**Calculated transverse speed of sound, volume per atom, formation energy and Poisson's ratio for crystals that contain germanium**

For 12 crystals that contain germanium, the transverse speed of sound, volume per atom, formation energy and Poisson's ratio were calculated with MACE-MPA-0, using MACE. The results are collected in the table that follows. Whether all of these crystals can be prepared is not something these calculations can settle, and several of them have so far existed only in theory.

\begin{tabular}{lrrrrr}
\hline
crystal & structure & transverse speed of sound (km/s) & volume per atom (Å³) & formation energy (eV/atom) & Poisson's ratio \\
\hline
Hf4Si2GeSnO16 & P-4m2 & 3.216 & 11.9 & -2.9854 & 0.3380 \\
Mg2ZrGeO6 & R3 & 4.035 & 11.0 & -2.7004 & 0.2659 \\
BaGeO3 & R-3m & 3.128 & 13.7 & -2.3126 & 0.2504 \\
Li4GeO4 & P-1 & 3.885 & 10.3 & -2.0922 & 0.2488 \\
ZnCdGeO4 & Pmma & 2.953 & 12.2 & -1.5049 & 0.3308 \\
Au2GeO2 & C2/c & 1.303 & 16.4 & -0.4998 & 0.3618 \\
TiNbSi2Ge2 & C2 & 4.249 & 15.3 & -0.4683 & 0.2342 \\
MgGeAsP & I2\_12\_12\_1 & 2.480 & 23.8 & -0.2880 & 0.3474 \\
Ga2GeSe & I-42d & 1.885 & 24.7 & -0.2497 & 0.3318 \\
ZrSi4Ge4C & Imm2 & 2.330 & 20.1 & 0.1006 & 0.3641 \\
CoWGe & P3\_112 & 1.408 & 13.4 & 0.1059 & 0.4477 \\
GeSn3Pb4 & Cm & 1.050 & 37.4 & 0.1935 & 0.3832 \\
\hline
\end{tabular}

The highest Poisson's ratio in the table belongs to CoWGe (0.4477), the lowest to TiNbSi2Ge2 (0.2342). Where the Poisson's ratio is higher, the transverse speed of sound is generally lower. The trend fails for Hf4Si2GeSnO16 against ZnCdGeO4: Hf4Si2GeSnO16 leads in Poisson's ratio (0.3380 against 0.3308), but its transverse speed of sound is higher (3.216 km/s against 2.953 km/s). A further departure from the trend concerns MgGeAsP and Ga2GeSe. Although the Poisson's ratio of MgGeAsP is higher, at 0.3474 compared with 0.3318, its transverse speed of sound is higher, with 2.480 km/s against 1.885 km/s for Ga2GeSe. Hf4Si2GeSnO16 and Ga2GeSe have nearly the same Poisson's ratio, 0.3380 and 0.3318, but clearly different transverse speeds of sound: 3.216 km/s and 1.885 km/s.